## Comparing bulk modulus and mean nearest-neighbour distance across crystals of space group P4/mmm

Here, 11 crystals of space group P4/mmm are listed with their bulk modulus and mean nearest-neighbour distance. Each value was computed with WC in SIESTA 5.4.2.

```
crystal	bulk modulus (GPa)	mean nearest-neighbour distance (Å)
YScN2	179	2.34
LuYN2	174	2.40
TiAl	120	2.80
Y2ZnRh	89	2.97
CaCuS2	71	2.45
CaCuSe2	59	2.58
Mg4SiGe	58	2.76
SrCa2PbO	55	2.65
SrCaPCl	44	2.86
SrSnPb2	41	3.48
CsPbBr2Cl	24	3.12
```

Of all crystals in the table, SrSnPb2 has the largest mean nearest-neighbour distance, at 3.48 Å. YScN2 has the smallest mean nearest-neighbour distance, at 2.34 Å. The columns for bulk modulus and mean nearest-neighbour distance show a trend. The mean nearest-neighbour distance mostly decreases as the bulk modulus increases.

Comparing Y2ZnRh and SrCa2PbO shows an exception. The bulk modulus is higher for Y2ZnRh (89 GPa) than for SrCa2PbO (55 GPa). The mean nearest-neighbour distance, however, is larger for Y2ZnRh (2.97 Å) than for SrCa2PbO (2.65 Å). TiAl and CaCuSe2 also do not follow the tendency. Of the two, TiAl has the higher bulk modulus, 120 GPa compared with 59 GPa. Its mean nearest-neighbour distance, however, is larger. It is 2.80 Å for TiAl and 2.58 Å for CaCuSe2.